This table lists the density and volume per atom of 15 crystals of two elements. All values were calculated with optPBE-vdW in VASP.

\begin{tabular}{lrr}
\hline
crystal & density (g/cm³) & volume per atom (Å³) \\
\hline
Al2O3 (R-3) & 3.68 & 9.21 \\
NiO (rock salt) & 6.61 & 9.38 \\
WC (WC type) & 15.25 & 10.66 \\
PtS2 (CdI2 type) & 7.29 & 19.69 \\
TaS2 (CdI2 type) & 6.68 & 20.32 \\
ZnS (P6\_3mc) & 3.95 & 20.47 \\
GaP (zinc blende) & 3.97 & 21.07 \\
BeTe (zinc blende) & 4.91 & 23.08 \\
SnS2 (CdI2 type) & 4.18 & 24.22 \\
HgS (zinc blende) & 7.04 & 27.44 \\
SnSe2 (CdI2 type) & 5.50 & 27.85 \\
InAs (wurtzite) & 5.24 & 30.05 \\
PbSe (rock salt) & 7.80 & 30.44 \\
HgSe (zinc blende) & 7.42 & 31.28 \\
FeI2 (CdI2 type) & 5.30 & 32.35 \\
\hline
\end{tabular}

For WC the density is 15.25 g/cm³. No crystal in the table goes above that. For Al2O3 it is 3.68 g/cm³, and none goes below. Now compare volume per atom and density. In this table there is no clear relation between them. The density follows from two numbers: the mean atomic mass and the volume per atom. Divide the first by the second. If they are in u and Å³, the factor 1.6605 converts the result to g/cm³.